### Calculated volume per atom and minimum optical phonon frequency for crystals of space group R3m

Below are the volume per atom and minimum optical phonon frequency of 13 crystals of space group R3m. All values come from RPBE calculations run in SIESTA.

```
crystal       volume per atom (Å³)  min. optical phonon at Γ (cm⁻¹)
ZnHgTeSe                    31.858                               19
AlInAs2                     27.595                               58
CsLaNF                      24.167                               42
CdPbTeSe                    30.660                               42
Si3Sn                       24.699                               83
MgHgTeSe                    33.857                               22
Li3GaIn                     18.130                              104
MgSnAs2                     30.207                               48
Mg2Zn3Cd2Se7                27.328                               24
ZnHgSeS                     25.892                               36
Mg4TeSe3                    30.238                               34
AlInBi2                     38.203                               29
ScGaO3                      12.301                               90
```

The volume per atom ranges from 12.301 Å³ for ScGaO3 to 38.203 Å³ for AlInBi2. In general, a higher minimum optical phonon frequency goes with a smaller volume per atom in this table. One exception is CdPbTeSe compared with Mg2Zn3Cd2Se7. Its minimum optical phonon frequency of 42 cm⁻¹ exceeds the 24 cm⁻¹ of Mg2Zn3Cd2Se7, while its volume per atom of 30.660 Å³ is larger than the 27.328 Å³ of Mg2Zn3Cd2Se7.